This table summarizes change in volume per atom and distance to the site's neighbours of 12 point defects in crystals that contain titanium, as computed at the PET-OMat-S level with UPET 0.3.1.

\begin{tabular}{lrrrr}
\hline
crystal & crystal structure & defect & change in volume (\%) & mean distance to neighbours (Å) \\
\hline
Ti2Pd3Si2 & R3m & 12.5\% Ge & -0.108 & 2.881 \\
Zr2HfTiO8 & P-42m & 6.25\% N & 1.033 & 2.139 \\
Hf3TiN4 & Pm-3m & V-doped, cell of 32 atoms & -0.170 & 2.245 \\
Ti3NiSi4 & Pmc2\_1 & 8.33\% Ta & 0.152 & 2.660 \\
TiNbAl2Ru4 & P4/mmm & Ga-doped, cell of 32 atoms & 0.098 & 2.659 \\
HfTi2NiSi4 & Pm & 12.5\% Mn & -0.713 & 2.618 \\
Zr3TiO8 & I-42m & Nb-doped, cell of 48 atoms & -0.912 & 2.148 \\
ZrTi2N3 & I4/mmm & Hf-doped, cell of 30 atoms & 1.308 & 2.219 \\
Ba2TiRuO6 & P4/mmm & 8.33\% N & 0.733 & 1.815 \\
Ti2ZnCuSi4 & P-4m2 & 25\% Ta & 1.092 & 2.791 \\
TiMn2 & P6\_3/mmc & 25\% Hf & 2.894 & 2.853 \\
Ti2PBr & P-6m2 & 11.1\% Se, +2\% biaxial strain in the (0001) plane & -1.255 & 2.708 \\
\hline
\end{tabular}

Across these crystals, distance to the site's neighbours does not follow change in volume per atom in any evident way. With 2.894 %, the change in volume per atom of TiMn2 with 25% Hf is the largest in the set. At the other end, Ti2PBr with 11.1% Se has -1.255 %.